The density of states near the Fermi level, mean nearest-neighbour distance and surface energy given here for 17 films with (11-20) faces are results of PBEsol calculations run in SIESTA 5.4.2.

\begin{tabular}{lrrrrr}
\hline
crystal & crystal structure & film & DOS within 0.2 eV of the Fermi level (states/eV per atom) & mean nearest-neighbour distance (Å) & surface energy (J/m²) \\
\hline
TiBeB(11-20) & P-6m2 & 8.2 Å & 0.571 & 2.01 & 3.8 \\
TaP(11-20) & WC type & 10.0 Å & 0.481 & 2.48 & 3.0 \\
ZrTiN2(11-20) & P-6m2 & 9.2 Å & 0.545 & 2.09 & 2.9 \\
NiCu(11-20) & R-3m & 4.9 Å & 1.221 & 2.39 & 2.8 \\
PtRh(11-20) & R-3m & 8.2 Å & 1.820 & 2.62 & 2.7 \\
ZnCu(11-20) & R-3m & 3.9 Å & 0.423 & 2.49 & 2.0 \\
Al3NiCu(11-20) & P3m1 & 8.1 Å & 0.326 & 2.41 & 1.7 \\
CoNiAs2(11-20) & P-3m1 & 5.4 Å & 0.781 & 2.29 & 1.6 \\
Y(11-20) & hcp & 3.6 Å & 3.061 & 3.37 & 1.3 \\
Ag(11-20) & R-3m & 5.7 Å & 0.357 & 2.79 & 1.3 \\
NiPdBi2(11-20) & P-3m1 & 6.4 Å & 0.842 & 2.68 & 1.0 \\
TaHgS2(11-20) & R-3m & 8.3 Å & 0.270 & 2.48 & 0.7 \\
BaSi2(11-20) & CdI2 type & 8.2 Å & 0.383 & 2.74 & 0.6 \\
Sb(11-20) & R-3m & 13.0 Å & 0.274 & 2.87 & 0.6 \\
GaCuTe2(11-20) & R-3m & 8.1 Å & 0.419 & 2.67 & 0.5 \\
In2Te3(11-20) & R-3m & 6.4 Å & 0.346 & 2.91 & 0.5 \\
Cs2TiPCl(11-20) & P-6m2 & 8.5 Å & 0.491 & 2.98 & 0.0 \\
\hline
\end{tabular}

A larger mean nearest-neighbour distance mostly goes with a lower surface energy in this table. The tendency does not hold for Y(11-20) and GaCuTe2(11-20). Although Y(11-20) has a larger mean nearest-neighbour distance, 3.37 Å against 2.67 Å, its surface energy of 1.3 J/m² is higher than the 0.5 J/m² of GaCuTe2(11-20). Y(11-20) has the largest mean nearest-neighbour distance in the set, 3.37 Å, while TiBeB(11-20) has the smallest mean nearest-neighbour distance, 2.01 Å.